Computed effective electron mass, volume per atom and band gap of crystals that contain mercury

Calculations with PBE+D3(BJ) in SIESTA gave the effective electron mass, volume per atom and band gap for 10 crystals that contain mercury, which are tabulated below.

| crystal | electron mass (mₑ) | volume per atom (Å³) | band gap (eV) |
|---|---|---|---|
| HgH4C4N2Cl2 (C2/m) | 2.189 | 13.30 | 2.316 |
| La4MgHgSe8 (I-4) | 0.204 | 25.66 | 0.771 |
| SrLa4HgSe8 (I-4) | 0.201 | 26.60 | 0.685 |
| Zn5Cd2HgS8 (Pm) | 0.155 | 21.36 | 1.464 |
| Zn5CdHg2S8 (Pm) | 0.143 | 21.40 | 1.232 |
| ZnIn4HgS8 (F-43m) | 0.094 | 22.56 | 0.952 |
| Zn2BeHgTe4 (C2) | 0.093 | 28.86 | 1.086 |
| ZnHgS2 (P3m1) | 0.085 | 22.80 | 0.595 |
| Mg2ZnHgTe3Se (Pm) | 0.081 | 30.29 | 0.561 |
| In2HgS4 (spinel) | 0.068 | 23.47 | 0.640 |

The effective electron mass tended to rise with the band gap. The tendency did not hold for Zn5CdHg2S8 compared with La4MgHgSe8: with a larger band gap (1.232 eV against 0.771 eV), Zn5CdHg2S8 had a smaller effective electron mass, 0.143 mₑ against 0.204 mₑ. Of the crystals listed, HgH4C4N2Cl2 had the largest effective electron mass (2.189 mₑ) and In2HgS4 the smallest (0.068 mₑ).

Whether every crystal considered here can be synthesised was not addressed by these calculations, and some of them are known only in theory.